# Computed minimum direct gaps across crystals that contain tellurium

Calculations with B3LYP, carried out in VASP 6.6.1, give the minimum direct gaps of the 19 crystals that contain tellurium listed below. All calculations start from structures relaxed earlier with PBEsol. Unlike the other columns, the mean atomic mass is not calculated but follows directly from the formula.

```
crystal,structure,mean atomic mass (u),minimum direct gap (eV)
Ca3TeC,Pm-3m,52,0.5
CuTeCN,R3m,54,2.9
Pt3TeO6,R3,81,0.7
Mg2CdTe2Se,P3m1,83,2.4
FeTeSe,Pmn2_1,87,1.9
BeCd2Te2Se,I-4m2,95,2.2
GeSnTeSe,R3m,99,0.8
ZnCd2Te2Se,I-4m2,104,1.8
NaIn3Sb2Te2,P-4m2,108,1.1
GeSnTe2,R-3m,112,0.8
Cd3Te2Se,I-4m2,112,1.7
Cd2HgTe2Se,I-4m2,127,1.0
In3AuSb2Te2,P-4m2,130,0.5
MgHg2Te3,P3m1,135,0.9
Cd2SnPb2Te5,R3m,140,1.4
ZnHg2Te3,P3m1,142,0.7
Pb2TeS,R-3m,144,1.4
Hg3Te2Se,I-4m2,156,0.2
PbTe,P6_3/mmc,167,2.0
```

With 2.9 eV, CuTeCN shows the largest minimum direct gap of the set, whereas Hg3Te2Se, at 0.2 eV, shows the smallest minimum direct gap. Here, minimum direct gap and mean atomic mass vary without any clear connection between them.